**Table of density and volume per atom for crystals of space group P4/mbm**

PET-MAD-S 1.6 calculations in UPET supplied the density and volume per atom of the 10 crystals of space group P4/mbm in the following table. The column of mean atomic mass derives from the formula alone, not from the calculations.

| crystal | density (g/cm³) | volume per atom (Å³) | mean atomic mass (u) |
|---|---|---|---|
| YB4 | 4.31 | 10.18 | 26.43 |
| Pb2CBr2O3 | 6.55 | 20.09 | 79.28 |
| Sr2MgWO6 | 6.28 | 12.68 | 47.94 |
| Nb3Ga2 | 8.29 | 16.75 | 83.63 |
| LiTaO3 | 6.92 | 11.32 | 47.18 |
| KBaI3 | 3.41 | 54.33 | 111.43 |
| KCaI3 | 3.50 | 43.61 | 91.98 |
| KSrI3 | 3.49 | 48.25 | 101.48 |
| Sc2Ni2Sn | 6.44 | 16.82 | 65.20 |
| Tl3SiF7 | 7.12 | 16.42 | 70.38 |

The volume per atom and the mean atomic mass broadly go together: crystals whose volume per atom is larger mostly have a higher mean atomic mass. An exception is Pb2CBr2O3: its volume per atom is larger than that of Nb3Ga2 (20.09 Å³ against 16.75 Å³), yet its mean atomic mass is lower (79.28 u against 83.63 u). The 3 crystals that contain iodine have a mean volume per atom of 48.73 Å³, the remainder one of 14.89 Å³.